## Table of band gaps on the k-point mesh for crystals of four elements

Here we compare 11 crystals of four elements. We calculate their band gaps on the k-point mesh with PBE+U, using VASP. A gap below 0.1 eV counts as zero. The column of mean atomic mass needs no calculation. We read it off the formula.

```
crystal              gap on the k-point mesh (eV)  mean atomic mass (u)
NaZr2MnF11 (C2/m)                            4.41                 31.29
Na6Ti2MnF18 (P-3m1)                          3.47                 23.35
Ni3Bi4O6F6 (I-43m)                           2.59                 64.31
Li3CrAg2F8 (R-3m)                            2.56                 31.47
ScCrWO6 (P321)                               2.15                 41.87
Ca3CrRhO6 (R-3c)                             1.84                 33.74
Ti2MnAgF11 (C2/m)                            1.58                 31.17
Li5V4FeO10 (R-3m)                            0.95                 22.72
Mn3CoAg2O8 (R3m)                             0.43                 40.53
MgVCuF6 (P-31c)                              0.11                 28.09
CsVAgF6 (Imma)                               0.00                 45.08
```

The band gap on the k-point mesh ranges from 0.00 eV for CsVAgF6 to 4.41 eV for NaZr2MnF11. The mean atomic mass does not follow the band gap on the k-point mesh in any clear way across these crystals. Compare Ni3Bi4O6F6 and Li3CrAg2F8. Their band gap on the k-point mesh nearly matches (2.59 eV, 2.56 eV), while the mean atomic mass clearly differs (64.31 u, 31.47 u). Splitting the table, we find a mean band gap on the k-point mesh of 0.35 eV among the 3 crystals that contain vanadium and 2.38 eV among the remaining ones.